Table of minimum optical phonon frequency and formation energy for crystals that contain indium

Listed below are 9 crystals that contain indium together with their minimum optical phonon frequency and formation energy, as obtained from calculations with LDA in GPAW 26.7.0. No calculation is involved in the mean atomic mass, which is fixed by the chemical formula.

| crystal | min. optical phonon at Γ (cm⁻¹) | formation energy (eV/atom) | mean atomic mass (u) |
|---|---|---|---|
| ScAlInN3 (P3m1) | 134.5 | -1.1945 | 38.13 |
| In2Pd (antifluorite) | 135.1 | -0.4461 | 112.02 |
| BaIn3 (Cu3Au type) | 38.6 | -0.3044 | 120.45 |
| InNi (P6/mmm) | 76.9 | -0.2557 | 86.76 |
| GaInAs2 (R3m) | 48.3 | -0.2393 | 83.60 |
| GaIn2SbAs2 (I-4m2) | 40.4 | -0.1583 | 95.16 |
| GaIn2Sb3 (Imm2) | 41.3 | -0.1033 | 110.77 |
| GaInBiAs (P3m1) | 29.3 | -0.0797 | 117.11 |
| Al2InBSb4 (Pm) | 32.0 | 0.1071 | 83.33 |

Ordering the crystals by minimum optical phonon frequency shows that the formation energy mostly runs the other way. Those with a higher minimum optical phonon frequency usually have a lower formation energy. Against this tendency, GaInAs2 has a higher minimum optical phonon frequency than BaIn3 (48.3 cm⁻¹ and 38.6 cm⁻¹) but a higher formation energy (-0.2393 eV/atom and -0.3044 eV/atom). With a minimum optical phonon frequency of 134.5 cm⁻¹, ScAlInN3 is nearly matched by In2Pd (135.1 cm⁻¹) in this respect, yet the formation energy differs markedly, being -1.1945 eV/atom for ScAlInN3 and -0.4461 eV/atom for In2Pd.